### The mean nearest-neighbour distance and density of states near the Fermi level of crystals of three elements compared

Here we look at 11 crystals of three elements. Their mean nearest-neighbour distance and density of states near the Fermi level, given in the table, come from calculations with LDA carried out in VASP 6.6.1. Note that the column for the mean atomic mass comes from the formula alone and not from the calculations.

```
crystal   structure  mean atomic mass (u)  mean nearest-neighbour distance (Å)  DOS within 0.2 eV of the Fermi level (states/eV per atom)
LiFeP        P4/nmm                    31                               2.3042                                                        0.5
Ti2FeS4        C2/m                    40                               2.2779                                                        0.5
Ga4AsN3        P3m1                    49                               1.9944                                                        0.1
VMoN           Imma                    54                               1.9874                                                        0.5
Ti3TaSi4       Pmmm                    55                               2.5700                                                        0.6
TiGaNi        P-62m                    59                               2.4491                                                        0.6
VWN2           Pmm2                    66                               2.0938                                                        0.4
RuWSi4         C2/m                    66                               2.5496                                                        0.3
Pd2SiGe      Pmn2_1                    78                               2.4478                                                        0.2
In3Ni2Ag       Cmmm                    95                               2.6155                                                        0.5
CuAu2Sn     Heusler                   144                               2.7983                                                        0.3
```

As a rule, though not without exceptions, a higher mean atomic mass goes together with a larger mean nearest-neighbour distance in this table. A case that runs against it is VMoN, whose mean atomic mass of 54 u exceeds the 31 u of LiFeP, while its mean nearest-neighbour distance of 1.9874 Å is smaller than the value for LiFeP, 2.3042 Å. Compare VMoN and Ti3TaSi4. Their mean atomic mass is almost equal (54 u and 55 u), while the mean nearest-neighbour distance is 1.9874 Å for the first and 2.5700 Å for the second. Of all the crystals in the table, CuAu2Sn has the largest mean nearest-neighbour distance, 2.7983 Å, and VMoN the smallest, 1.9874 Å.